Calculations with r2SCAN0 in VASP 6.6.1 gave the minimum direct gaps of the 7 crystals that contain sodium in this table. Before these calculations, the crystal structures were relaxed with r2SCAN. The mean atomic mass follows directly from the formula and is not a calculated value.

| crystal | structure | mean atomic mass (u) | minimum direct gap (eV) |
|---|---|---|---|
| NaTlSe2 | R-3m | 96.33 | 1.8 |
| NaTlS2 | R-3m | 72.87 | 2.6 |
| NaTlO2 | R-3m | 64.84 | 2.9 |
| BaNaTiBiO6 | F-43m | 51.32 | 3.2 |
| CsNaNb2O6 | P4/mmm | 43.77 | 3.6 |
| Na2GeO3 | Cmc2_1 | 27.77 | 6.2 |
| Na2SiO3 | Cmc2_1 | 20.34 | 7.2 |

Of these, Na2SiO3 has the largest minimum direct gap (7.2 eV) and NaTlSe2 the smallest minimum direct gap (1.8 eV). Whatever stands first by minimum direct gap stands last by mean atomic mass, and so on through the whole table. Across NaTlO2 2.9 eV, NaTlS2 2.6 eV, NaTlSe2 1.8 eV, where one element moves down its group, the minimum direct gap drops step by step.